For 15 crystals that contain palladium, the table gives the mean nearest-neighbour distance, formation energy and density as obtained from LDA calculations carried out with the unnamed code. No calculation enters the mean atomic mass. It follows from the formula of each crystal. The volumes from LDA are, as a rule, slightly smaller than measured ones. The densities are therefore slightly too high.

| crystal | structure | mean nearest-neighbour distance (Å) | formation energy (eV/atom) | density (g/cm³) | mean atomic mass (u) |
|---|---|---|---|---|---|
| FeCoPdPtB4 | Pm | 1.958 | -0.2629 | 10.8 | 57.4 |
| PdP2 | C2/c | 2.239 | -0.5147 | 5.8 | 56.1 |
| Co3PdSi8 | Cmmm | 2.285 | -0.5495 | 5.4 | 42.3 |
| Co2PdIrSi8 | P2/m | 2.296 | -0.5269 | 6.5 | 53.4 |
| PdAsP | Cc | 2.308 | -0.3813 | 6.7 | 70.8 |
| Pd2As3P | P1 | 2.335 | -0.3306 | 7.2 | 78.1 |
| NiPdPt2Si2 | R-3m | 2.391 | -0.3920 | 11.6 | 101.9 |
| Pd2SiGe | Cm | 2.433 | -0.5699 | 8.8 | 78.4 |
| Pd2Si | P-62m | 2.434 | -0.7676 | 9.8 | 80.3 |
| PdIr3Si8 | Cmmm | 2.440 | -0.5199 | 8.3 | 75.6 |
| Mn2CoPd | Pmmm | 2.468 | 0.3302 | 9.8 | 68.8 |
| Pd2Ru2SiGe | P-6m2 | 2.482 | -0.2133 | 10.6 | 85.9 |
| Fe2Ni5PdPt4 | Pmm2 | 2.528 | -0.0986 | 14.6 | 107.7 |
| NiCu7Ag2Pd2 | Pmm2 | 2.548 | 0.0082 | 10.5 | 77.7 |
| NiCuPdSb | Pmmm | 2.627 | -0.1408 | 10.6 | 87.6 |

Of the crystals listed, NiCuPdSb has the largest mean nearest-neighbour distance, 2.627 Å, and FeCoPdPtB4 the smallest, 1.958 Å. There is a general tendency in the table for the mean nearest-neighbour distance to be larger when the mean atomic mass is higher. NiPdPt2Si2 and NiCu7Ag2Pd2 go against this trend. NiPdPt2Si2 has the higher mean atomic mass of the two (101.9 u against 77.7 u), yet its mean nearest-neighbour distance, 2.391 Å, is smaller than that of NiCu7Ag2Pd2, 2.548 Å.